**Elastic constant C12, elastic constant C13 and maximum zone-centre phonon frequency without LO shift for a set of crystals that contain gold**

We calculate the elastic constant C12, elastic constant C13 and maximum zone-centre phonon frequency without LO shift of 7 crystals that contain gold with PET-MAD-S 1.6, using UPET, and collect the values in the table below.

| crystal | structure | C12 (GPa) | C13 (GPa) | max. phonon at Γ, no LO shift (cm⁻¹) |
|---|---|---|---|---|
| RbLiAu2 | P4/mmm | 23 | 21.33 | 301 |
| InCuAgAu | P3m1 | 83 | 86.83 | 197 |
| La2GaAu4Sb | R-3m | 83 | 66.71 | 147 |
| AgAuPdSn2 | P3m1 | 98 | 70.50 | 164 |
| InAgAu3 | P3m1 | 100 | 67.33 | 146 |
| Ag3Au2Pd3 | P4mm | 100 | 109.55 | 183 |
| SrZnAu5 | I-4m2 | 131 | 65.11 | 171 |

Comparing the elastic constant C13 with the elastic constant C12, we see no consistent pattern in this table. Splitting the table, we find a mean elastic constant C13 of 83.55 GPa for the 4 crystals that contain silver and of 51.05 GPa for the rest.